Crystals that contain hafnium: volume per atom, formation energy and density

In this experiment 13 crystals that contain hafnium were calculated with r2SCAN in the unnamed code, and their volume per atom, formation energy and density are set out below. These results do not indicate which of the crystals can be prepared. Some of them have so far existed only on paper.

```
crystal     structure  volume per atom (Å³)  formation energy (eV/atom)  density (g/cm³)
ScHfAl         P4/nmm                 22.02                       -0.23             6.29
Ba3Zr2HfO9     P4/mmm                 14.77                       -3.62             6.87
HfTi3CN3         Amm2                 10.23                       -1.73             7.63
ZrHfTi2N4        Pmm2                 10.69                       -1.80             8.18
HfNbO4         I4_1/a                 10.99                       -3.13             8.45
Hf2SiGeS2       P-4m2                 16.97                       -1.23             8.51
Hf3GeO8        P4/mmm                 10.41                       -3.00             9.79
Hf3TiN4         P-6m2                 11.12                       -1.83            11.94
ZrHf6C4N3         R3m                 12.20                       -1.50            12.18
Hf3TaSiGe        Ama2                 18.09                       -0.69            12.50
Hf4C3O           R-3m                 12.40                       -1.54            12.82
HfPd3            R-3m                 15.79                       -0.87            13.09
Hf3TaC4         Pm-3m                 12.08                       -1.06            13.14
```

The highest formation energy belongs to ScHfAl (-0.23 eV/atom) and the lowest to Ba3Zr2HfO9 (-3.62 eV/atom). Sorting the table by formation energy shows the volume per atom increasing for the most part.

HfTi3CN3 and Ba3Zr2HfO9 do not fit the pattern. With -1.73 eV/atom, HfTi3CN3 has a higher formation energy than Ba3Zr2HfO9 with -3.62 eV/atom, yet the volume per atom of HfTi3CN3 (10.23 Å³) is smaller than that of Ba3Zr2HfO9 (14.77 Å³). The 4 crystals that contain oxygen have a mean formation energy of -2.82 eV/atom, the remainder one of -1.22 eV/atom.